Calculations with rSCAN in VASP gave the effective electron mass, minimum direct gap and mean nearest-neighbour distance of 12 crystals that contain zirconium, which are collected in the table. The column for mean atomic mass is obtained from the formula of each crystal and not from the calculations.

| crystal | mean atomic mass (u) | electron mass (mₑ) | minimum direct gap (eV) | mean nearest-neighbour distance (Å) |
|---|---|---|---|---|
| Zr3Si5C8 (P-4) | 32 | 0.499 | 0.7 | 1.9538 |
| BaSc2ZrO6 (P4/mmm) | 41 | 0.836 | 1.7 | 2.1428 |
| ZrGeO4 (Cmmm) | 38 | 0.397 | 1.9 | 1.9397 |
| ZrGeO4 (R-3m) | 38 | 0.624 | 2.5 | 2.0266 |
| Zr3HfO8 (P-4m2) | 48 | 0.893 | 4.7 | 2.0687 |
| ZrHfSe2O2 (Pmm2) | 77 | 0.279 | 1.0 | 2.2292 |
| Zr2Hf3O10 (I4/mmm) | 59 | 1.046 | 4.0 | 2.1830 |
| ZrSnPb2O6 (P4mm) | 72 | 0.354 | 3.0 | 2.1285 |
| Zr2GeSnO8 (Cmm2) | 42 | 0.802 | 3.1 | 1.9793 |
| ZrSnO3 (P4mm) | 52 | 0.339 | 2.4 | 2.0907 |
| BaSrZr2O6 (Fm-3m) | 50 | 0.513 | 3.8 | 2.2594 |
| Mg2ZrSnO6 (Fm-3m) | 35 | 0.308 | 1.6 | 2.1698 |

Among these crystals the minimum direct gap is largest for Zr3HfO8 (4.7 eV) and smallest for Zr3Si5C8 (0.7 eV). In general, the effective electron mass is larger where the minimum direct gap is larger. One departure from this concerns ZrSnPb2O6 and BaSc2ZrO6. Although the minimum direct gap of ZrSnPb2O6 is larger, at 3.0 eV against 1.7 eV, its effective electron mass is smaller, at 0.354 mₑ against 0.836 mₑ. A further exception concerns ZrSnO3 and Zr3Si5C8. ZrSnO3 has the larger minimum direct gap of the two (2.4 eV against 0.7 eV), yet its effective electron mass is smaller than that of Zr3Si5C8 (0.339 mₑ against 0.499 mₑ).

Not all of these crystals are known to be obtainable. Such calculations cannot decide this, and some exist only in calculation.